Density, formation energy and volume per atom across a set of crystals of space group Pmmm that contain oxygen

For this exercise we calculated the density, formation energy and volume per atom of 10 crystals of space group Pmmm that contain oxygen with MACE-MPA-0, using MACE 0.3.16, and collected the results in the table.

| crystal | density (g/cm³) | formation energy (eV/atom) | volume per atom (Å³) |
|---|---|---|---|
| CaCuSO | 3.77 | -1.28 | 16.7 |
| MgCuSO | 3.85 | -0.81 | 14.7 |
| SrCuSO | 4.47 | -1.26 | 18.5 |
| BaSrZrSnO6 | 6.01 | -2.85 | 14.7 |
| ZrHfTiNbO8 | 6.06 | -3.21 | 12.3 |
| GeSnO4 | 6.29 | -1.73 | 11.2 |
| GeSn3O8 | 6.49 | -1.77 | 11.9 |
| Ba2LuCu3O7 | 7.11 | -1.96 | 13.5 |
| HfGeO4 | 7.68 | -2.65 | 11.4 |
| ZrHfTa2O8 | 8.40 | -3.13 | 12.5 |

Compare the density with the volume per atom: where the first is higher, the second is usually smaller. Compare ZrHfTa2O8 with GeSnO4. Although ZrHfTa2O8 has the higher density of the two (8.40 g/cm³ against 6.29 g/cm³), its volume per atom of 12.5 Å³ is larger than the 11.2 Å³ of GeSnO4.

Why is ZrHfTa2O8 denser than GeSnO4 when its volume per atom is larger? Density is the mean atomic mass divided by the volume per atom, and the mean atomic mass of ZrHfTa2O8, 63 u, is well above the 43 u of GeSnO4. That is the full explanation. Among the crystals that contain sulfur, 3 in number, the density averages 4.03 g/cm³. The other crystals average 6.86 g/cm³. In the series MgCuSO 3.85 g/cm³, CaCuSO 3.77 g/cm³, SrCuSO 4.47 g/cm³, one element moves down its group of the periodic table, but the density neither rises nor falls all the way.